Films that contain germanium: density of states near the Fermi level and work function

The table lists the density of states near the Fermi level and work function of 6 films that contain germanium, all calculated with optB86b-vdW in VASP 6.6.1. The crystal structures had been relaxed beforehand with a different method, PBEsol.

| crystal | crystal structure | film | DOS within 0.2 eV of the Fermi level (states/eV per atom) | work function (eV) |
|---|---|---|---|---|
| MnAlGe(100) | P4/nmm | 3.8 Å | 0.82 | 4.6 |
| Nb2GeS(010) | Imm2 | 5.2 Å | 0.79 | 4.4 |
| TiGe2(010) | Immm | 5.3 Å | 0.73 | 4.4 |
| W3Si5Ge(010) | Fmm2 | 13.7 Å | 0.47 | 4.6 |
| PtGe2(010) | Pnnm | 15.5 Å | 0.45 | 4.7 |
| NiPdGe2(010) | Pmn2_1 | 16.7 Å | 0.42 | 4.8 |

On the whole, the work function is smaller where the density of states near the Fermi level is higher, although the rule is not strict. Not every pair fits, however. Compared with TiGe2(010), MnAlGe(100) has the higher density of states near the Fermi level, 0.82 states/eV per atom against 0.73 states/eV per atom, and still its work function of 4.6 eV is larger than the 4.4 eV of TiGe2(010). The highest density of states near the Fermi level belongs to MnAlGe(100) (0.82 states/eV per atom) and the lowest to NiPdGe2(010) (0.42 states/eV per atom).